All values in the following table come from RPBE calculations in SIESTA and give the longitudinal speed of sound, elastic constant C12 and lattice parameter a of 6 crystals of space group Fm-3m.

| crystal | longitudinal speed of sound (km/s) | C12 (GPa) | a (Å) |
|---|---|---|---|
| Cs2LaAgCl6 | 2.93 | 17 | 11.26 |
| HfNbCl6 | 5.08 | 13 | 9.89 |
| Ba2TaAlO6 | 6.15 | 109 | 8.09 |
| Cs2NaLaCl6 | 3.18 | 11 | 11.32 |
| TiNbCl6 | 5.72 | 17 | 9.72 |
| Cs2LiLaCl6 | 3.10 | 15 | 11.03 |

There is a general tendency for the lattice parameter a to be smaller in crystals whose elastic constant C12 is higher, with some exceptions. One exception to this is Cs2LaAgCl6, which has a higher elastic constant C12 than HfNbCl6 (17 GPa against 13 GPa), yet its lattice parameter a of 11.26 Å is larger than the 9.89 Å of HfNbCl6. Of all the crystals in the table, Ba2TaAlO6 has the highest elastic constant C12 at 109 GPa, while Cs2NaLaCl6 has the lowest at 11 GPa. Splitting the table helps here: the 3 crystals that contain lanthanum reach a mean elastic constant C12 of 14 GPa, and the remaining ones 46 GPa.